**Worked example: lattice parameter c and lattice parameter b of crystals of space group Ima2 that contain fluorine**

In this example, 10 crystals of space group Ima2 that contain fluorine are compared. Their lattice parameter c and lattice parameter b were calculated with PBE+U, using VASP.

| crystal | c (Å) | b (Å) |
|---|---|---|
| VZnTl2F7 | 7.792 | 8.506 |
| ZnFeAg2F7 | 7.448 | 7.886 |
| CaCrAg2F7 | 7.913 | 7.856 |
| Na2CaFeF7 | 7.921 | 7.654 |
| Na2CaNiF7 | 7.785 | 7.595 |
| Li2InCoF7 | 7.893 | 6.968 |
| Li2Ni2F7 | 7.421 | 6.768 |
| Li2CrHgF7 | 7.587 | 6.656 |
| CaLi2CoF7 | 7.799 | 6.635 |
| Li2CdCoF7 | 7.734 | 6.505 |

A clear link between lattice parameter c and lattice parameter b is not apparent in this set of crystals. The smallest lattice parameter b in this set, 6.505 Å, belongs to Li2CdCoF7, and the largest lattice parameter b, 8.506 Å, belongs to VZnTl2F7.